On the volume per atom, Young's modulus and band gap of crystals that contain gallium

Calculations with rev-vdW-DF2 in VASP 6.6.1 gave the volume per atom, Young's modulus and band gap of 14 crystals that contain gallium, which are collected in the table below. The calculations said nothing about whether all of these crystals could be made. Several of them had only been proposed on paper.

```
crystal,volume per atom (Å³),Young's modulus (GPa),band gap (eV)
Ga5BN6 (P-62m),12.83,122.0,1.72
LiGa3 (Cu3Au type),16.60,48.6,0.00
GaBAsN (Amm2),16.72,87.2,1.47
LuGa3 (Cu3Au type),18.27,99.1,0.00
YGa3 (Cu3Au type),19.20,98.6,0.00
GaBP2 (P-6m2),20.44,60.5,0.84
GaInS2 (Cm),22.19,53.2,1.34
GaSBr (Pmmn),23.06,48.4,1.36
GaInS2 (C2/m),24.19,45.2,0.93
GaP (P6_3/mmc),24.72,41.2,0.55
AlGaSbP (Pmm2),24.83,91.4,0.20
GaSe (P6_3/mmc),25.02,44.7,0.71
GaIn3S4 (Cm),25.45,41.9,0.67
AlGaIn2Te4 (P3m1),33.56,34.1,0.36
```

The Young's modulus ranged from 34.1 GPa for AlGaIn2Te4 to 122.0 GPa for Ga5BN6. Crystals with a larger volume per atom tended to have a lower Young's modulus.

One exception was AlGaSbP, whose volume per atom of 24.83 Å³ was larger than the 16.60 Å³ of LiGa3, while its Young's modulus, 91.4 GPa, was higher than that of LiGa3, 48.6 GPa. A further exception was YGa3: its volume per atom of 19.20 Å³ was larger than that of GaBAsN (16.72 Å³), yet its Young's modulus (98.6 GPa) was higher than the 87.2 GPa found for GaBAsN. A mean Young's modulus of 89.9 GPa was found for the 3 crystals that contain boron, against 58.8 GPa for the rest.